Ionisation energy, band gap and electron affinity across films with (100) faces that contain oxygen

Each of the 9 films with (100) faces that contain oxygen below appears with its ionisation energy, band gap and electron affinity. The values come from calculations with LDA in VASP. The crystal structures rest on a relaxation with r2SCAN, carried out before the present calculations.

```
crystal         crystal structure    film  ionisation energy (eV)  band gap (eV)  electron affinity (eV)
YClO(100)                  P4/nmm   3.9 Å                   7.521           4.85                   2.667
SiO2(100)                  rutile   8.4 Å                   8.943           4.71                   4.234
CO2(100)                 P4_12_12   6.0 Å                   8.601           4.67                   3.933
YOF(100)                   P4/nmm   5.7 Å                   4.976           3.36                   1.612
NbVBi2O8(100)               I-4m2  11.1 Å                   7.593           2.52                   5.076
SrCaTi2O6(100)              I-42m  10.8 Å                   6.578           2.49                   4.093
ScTaO4(100)                 I-4m2   5.9 Å                   6.633           2.17                   4.465
HfSnO4(100)                  Cmmm   6.8 Å                   8.003           1.75                   6.255
MgBi2O6(100)             P4_2/mnm   4.9 Å                   8.056           0.76                   7.298
```

At the top of the range in band gap stands YClO(100) with 4.85 eV. At the bottom stands MgBi2O6(100) with 0.76 eV. As a rule, the crystals with the larger electron affinity show the smaller band gap. Compare SiO2(100) with YOF(100): the electron affinity of SiO2(100), 4.234 eV, exceeds that of YOF(100), 1.612 eV, yet the band gap of SiO2(100), 4.71 eV, is larger than the 3.36 eV of YOF(100).